Crystals that contain iron: volume per atom, density and maximum atomic spin moment

Below are 8 crystals that contain iron. For each one the table gives the volume per atom, density and maximum atomic spin moment, as calculated with r2SCAN in VASP.

```
crystal            volume per atom (Å³)  density (g/cm³)  max. spin moment of an atom (μB)
Fe2PO5 (I4_1/amd)                  11.1            4.152                             3.899
Ti2FeNiO6 (R3)                     10.2            4.995                             3.704
FeO (I4/mmm)                        9.9            6.008                             3.649
ScFeCo (Imma)                      14.2            6.212                             2.591
MnFe4Co3 (Cmmm)                    11.7            8.104                             3.209
Fe2Sn3Pb (Fmm2)                    20.3            9.191                             2.644
FeGePb (Pbcm)                      19.0            9.803                             2.701
Fe3Co2Pt (P-3m1)                   12.4           10.711                             3.130
```

A larger maximum atomic spin moment mostly comes with a smaller volume per atom in this table, though not in every case. Counterexample: Fe2PO5, maximum atomic spin moment 3.899 μB, volume per atom 11.1 Å³, against FeO, maximum atomic spin moment 3.649 μB, volume per atom 9.9 Å³. The maximum atomic spin moment is larger for Fe2PO5, the volume per atom larger. At the top end of the volume per atom range sits Fe2Sn3Pb with 20.3 Å³, and at the bottom end sits FeO with 9.9 Å³. Of the crystals listed, 3 contain oxygen. Their mean volume per atom is 10.4 Å³, while the others have a mean of 15.5 Å³.